## Bulk modulus, density and lattice parameter a of crystals of the Cu3Au type

The table lists bulk modulus, density and lattice parameter a for 11 crystals of the Cu3Au type. All values were calculated with PBE in SIESTA.

| crystal | bulk modulus (GPa) | density (g/cm³) | a (Å) |
|---|---|---|---|
| Mg3Al | 46 | 1.956 | 4.39 |
| Mg3Hg | 53 | 5.420 | 4.38 |
| Ag3Sb | 83 | 9.229 | 4.31 |
| Cd3Pd | 92 | 9.700 | 4.23 |
| Li3Cd | 24 | 3.041 | 4.17 |
| Ti3Sn | 111 | 5.987 | 4.17 |
| ZnAu3 | 133 | 15.761 | 4.10 |
| PdPt3 | 226 | 18.553 | 3.96 |
| PtIr3 | 314 | 21.699 | 3.89 |
| NiPt3 | 253 | 18.363 | 3.88 |
| Cu3As | 122 | 8.258 | 3.77 |

Density and bulk modulus go together, as a rule. A higher density mostly comes with a higher bulk modulus. One exception is Ag3Sb. Its density is higher than that of Ti3Sn, 9.229 g/cm³ against 5.987 g/cm³. Yet its bulk modulus is lower, 83 GPa against 111 GPa. The highest density belongs to PtIr3 (21.699 g/cm³), and the lowest density to Mg3Al (1.956 g/cm³).